Density, maximum zone-centre phonon frequency without LO shift and minimum optical phonon frequency for a set of crystals of two elements

Listed are 12 crystals of two elements and their density, maximum zone-centre phonon frequency without LO shift and minimum optical phonon frequency. The calculations used optB88-vdW and were carried out in VASP.

```
crystal    structure  density (g/cm³)  max. phonon at Γ, no LO shift (cm⁻¹)  min. optical phonon at Γ (cm⁻¹)
MoPb2         P6_222             12.5                                149.82                             42.6
TiNi3     Cu3Au type              8.0                                265.92                            189.2
MoTe2       P6_3/mmc              7.4                                278.72                             22.5
NbZn2    cubic Laves              8.2                                323.59                             83.7
Li3Sb          Fm-3m              3.4                                330.56                            163.2
SiSn        wurtzite              4.3                                334.91                             46.2
TiSi            Cmmm              4.3                                348.97                             99.7
TiAl3           Cmmm              3.3                                350.11                             75.0
WSi2          P6_222              9.7                                401.36                            142.4
Cu2S           Pn-3m              4.3                                422.30                            -31.8
TaN          WC type             14.8                                533.56                            513.0
LaB2          P6/mmm              6.4                                589.48                            272.9
```

Among these crystals, TaN has the highest density (14.8 g/cm³) and TiAl3 the lowest density (3.3 g/cm³). Knowing the density of a crystal here says little about its minimum optical phonon frequency.

Read a negative frequency in the table as an imaginary one. Its presence means this form of the structure is not stable.